**Crystals of space group Fm-3m: volume per atom and shear modulus**

Below you'll find the volume per atom and shear modulus of 11 crystals of space group Fm-3m. Everything was calculated in SevenNet 0.13.0 at the SevenNet-l3i5 level.

\begin{tabular}{lrr}
\hline
crystal & volume per atom (Å³) & shear modulus (GPa) \\
\hline
MgSc6CdC2 & 19.2 & 44.31 \\
Rb2KCrF6 & 18.2 & 13.00 \\
Rb2CrAgF6 & 17.1 & 11.48 \\
Ba2ScZrO6 & 15.2 & 64.41 \\
Ba2ScHfO6 & 14.9 & 68.33 \\
TiIr7 & 14.4 & 127.88 \\
Ba2ZrRuO6 & 14.3 & 77.76 \\
SrCaSn2O6 & 13.7 & 86.73 \\
CaLaRu2O6 & 12.4 & 46.05 \\
Ti2GeSnO6 & 12.0 & 87.44 \\
LaLuAl2O6 & 10.5 & 118.67 \\
\hline
\end{tabular}

The range of volume per atom runs from 10.5 Å³ for LaLuAl2O6 up to 19.2 Å³ for MgSc6CdC2. Crystals with a larger volume per atom mostly have a lower shear modulus. TiIr7 and CaLaRu2O6 don't follow the trend. The volume per atom of TiIr7 is 14.4 Å³, that of CaLaRu2O6 12.4 Å³, yet TiIr7 has the higher shear modulus: 127.88 GPa against 46.05 GPa. Likewise, for MgSc6CdC2 and Rb2CrAgF6 the volume per atom is larger for MgSc6CdC2 (19.2 Å³ vs. 17.1 Å³), while the shear modulus of MgSc6CdC2 is higher, 44.31 GPa against 11.48 GPa.